Crystals of space group F-43m that contain silver: maximum zone-centre phonon frequency without LO shift, density and Fermi velocity

The following values of maximum zone-centre phonon frequency without LO shift, density and Fermi velocity were calculated for 8 crystals of space group F-43m that contain silver with r2SCAN, using VASP.

```
crystal   max. phonon at Γ, no LO shift (cm⁻¹)  density (g/cm³)  mean Fermi velocity (×10⁵ m/s)
InCd2Ag                                    102             8.63                            13.5
Cu2AgSb                                    119             8.92                             6.5
CuAgPdBi                                   123            11.22                             8.1
InAgAu2                                    128            13.89                            13.8
CuAgPdSb                                   138             9.87                             9.1
AgAu2Pt                                    153            17.07                             9.5
InCu2Ag                                    172             9.37                            13.4
AlCuAgPd                                   253             8.85                            11.3
```

Of the crystals listed, AgAu2Pt has the highest density (17.07 g/cm³) and InCd2Ag the lowest density (8.63 g/cm³). The maximum zone-centre phonon frequency without LO shift and the density show no clear relation in this table. Crystals that contain copper, 5 in number, average a density of 9.65 g/cm³. The rest average 13.20 g/cm³.